I computed formation energy and band gap for 18 crystals of space group R-3m that contain hydrogen with r2SCAN, using VASP. The results are in the table. The mean atomic mass follows from the formula alone.

<table>
<tr><th>crystal</th><th>formation energy (eV/atom)</th><th>band gap (eV)</th><th>mean atomic mass (u)</th></tr>
<tr><td>Al3GaH12</td><td>0.0169</td><td>2.64</td><td>10.2</td></tr>
<tr><td>Li2HCl</td><td>-1.1888</td><td>4.69</td><td>12.6</td></tr>
<tr><td>Cu2H3IO3</td><td>-0.7588</td><td>0.00</td><td>33.9</td></tr>
<tr><td>TiZnH6</td><td>0.2966</td><td>0.00</td><td>14.9</td></tr>
<tr><td>GaHO2</td><td>-0.7774</td><td>1.52</td><td>25.7</td></tr>
<tr><td>AgHF2</td><td>-1.4080</td><td>1.93</td><td>36.7</td></tr>
<tr><td>Cu2H3BrO3</td><td>-0.8211</td><td>0.00</td><td>28.7</td></tr>
<tr><td>ZrHfH4</td><td>-0.5845</td><td>0.00</td><td>45.6</td></tr>
<tr><td>Sc3GaH12</td><td>-0.1120</td><td>1.63</td><td>13.5</td></tr>
<tr><td>ZrHf2SnH8</td><td>-0.2692</td><td>0.00</td><td>47.9</td></tr>
<tr><td>LiHF2</td><td>-2.4910</td><td>9.24</td><td>11.5</td></tr>
<tr><td>GaIn3H12</td><td>0.2581</td><td>0.87</td><td>26.6</td></tr>
<tr><td>NaHF2</td><td>-2.4080</td><td>7.87</td><td>15.5</td></tr>
<tr><td>Cu2H3ClO3</td><td>-0.8687</td><td>0.00</td><td>23.7</td></tr>
<tr><td>KHF2</td><td>-2.4185</td><td>7.38</td><td>19.5</td></tr>
<tr><td>CuBiH4</td><td>0.6071</td><td>0.00</td><td>46.1</td></tr>
<tr><td>HfSnH4</td><td>0.0519</td><td>0.00</td><td>50.2</td></tr>
<tr><td>AlGa3H12</td><td>0.1565</td><td>1.18</td><td>15.5</td></tr>
</table>

The band gap and the mean atomic mass tend to move in opposite directions here. AgHF2 and TiZnH6 go against this. AgHF2 has the larger band gap (1.93 eV against 0.00 eV), yet its mean atomic mass is higher: 36.7 u against 14.9 u. Crystals that contain fluorine (4 of them) show a mean band gap of 6.61 eV. The others show 0.90 eV.